**Density, formation energy and mean nearest-neighbour distance of crystals that contain mercury**

The 6 crystals that contain mercury in the table below were treated with PBEsol in VASP, and their calculated density, formation energy and mean nearest-neighbour distance are listed. The mean atomic mass given in the table is derived from the composition alone and is not a result of the calculations.

\begin{tabular}{lrrrr}
\hline
crystal & density (g/cm³) & mean atomic mass (u) & formation energy (eV/atom) & mean nearest-neighbour distance (Å) \\
\hline
Ag3AuHg4Te4I4 (Pm) & 7.41 & 146.3 & -0.22 & 2.720 \\
Hg5Te4Se (Cm) & 7.91 & 159.2 & -0.15 & 2.758 \\
AgAu3Hg4Te4I4 (Pm) & 8.07 & 157.4 & -0.18 & 2.713 \\
NiHgF3 (cubic perovskite) & 8.21 & 63.3 & -1.23 & 2.165 \\
MgHg3O4 (P3m1) & 9.02 & 86.3 & -0.81 & 2.105 \\
NiHg4 (Im-3m) & 13.02 & 172.2 & -0.03 & 2.612 \\
\hline
\end{tabular}

Broadly speaking, the density and the mean nearest-neighbour distance move in opposite directions: where the former is higher, the latter is usually smaller. The comparison of Hg5Te4Se with Ag3AuHg4Te4I4 runs counter to this trend. Although Hg5Te4Se has the higher density of the two (7.91 g/cm³ against 7.41 g/cm³), its mean nearest-neighbour distance is larger (2.758 Å against 2.720 Å). Values of the density range from 7.41 g/cm³ for Ag3AuHg4Te4I4 to 13.02 g/cm³ for NiHg4.